# Calculated density and volume per atom for crystals of three elements

The table gives calculated density and volume per atom for 16 crystals of three elements. The calculations were done in UPET at the PET-OMat-S level. Unlike the other columns, the mean atomic mass is taken from the formula and not from the calculations.

| crystal | structure | density (g/cm³) | volume per atom (Å³) | mean atomic mass (u) |
|---|---|---|---|---|
| Hf2CN | R3m | 10.38 | 15.322 | 95.7 |
| AlIn3Pt2 | Cmmm | 9.87 | 21.349 | 126.9 |
| NiRhAs | P4/nmm | 9.80 | 13.361 | 78.8 |
| Hf2SnO6 | P-3m1 | 9.54 | 11.059 | 63.5 |
| YRu3Sn2 | P6/mmm | 8.86 | 19.665 | 104.9 |
| LaMnCo | Imma | 7.98 | 17.528 | 84.3 |
| HfVSe4 | P4/mmm | 6.90 | 21.877 | 90.9 |
| TiCdN2 | P3m1 | 6.31 | 12.381 | 47.1 |
| LiFe6Si4 | R-3m | 5.80 | 11.817 | 41.3 |
| GeSn2C7 | Imm2 | 5.49 | 11.924 | 39.4 |
| SiGe5Sn2 | Ima2 | 4.93 | 26.466 | 78.6 |
| MgZn4O5 | P3m1 | 4.91 | 12.376 | 36.6 |
| Ga4AsP3 | Amm2 | 4.30 | 21.564 | 55.8 |
| Si2SnO6 | C2/c | 3.96 | 12.609 | 30.1 |
| Si5Sn2C5 | Cm | 3.32 | 18.235 | 36.5 |
| AlB5P6 | Cm | 2.81 | 13.148 | 22.2 |

Looking at the density, the two ends are Hf2CN (10.38 g/cm³) and AlB5P6 (2.81 g/cm³). When we compare the density with the mean atomic mass, we see that a higher density usually comes with a higher mean atomic mass. One case that goes against this is Hf2SnO6 compared with HfVSe4. With a density of 9.54 g/cm³ against 6.90 g/cm³, Hf2SnO6 has the higher density, but its mean atomic mass of 63.5 u is lower than the 90.9 u of HfVSe4. HfVSe4 has heavier atoms than Hf2SnO6 but still the lower density. The reason is the volume per atom: 21.877 Å³ for HfVSe4 compared with 11.059 Å³ for Hf2SnO6. For the 3 crystals in the table that contain hafnium, the mean density comes to 8.94 g/cm³. For all the others it is 6.03 g/cm³.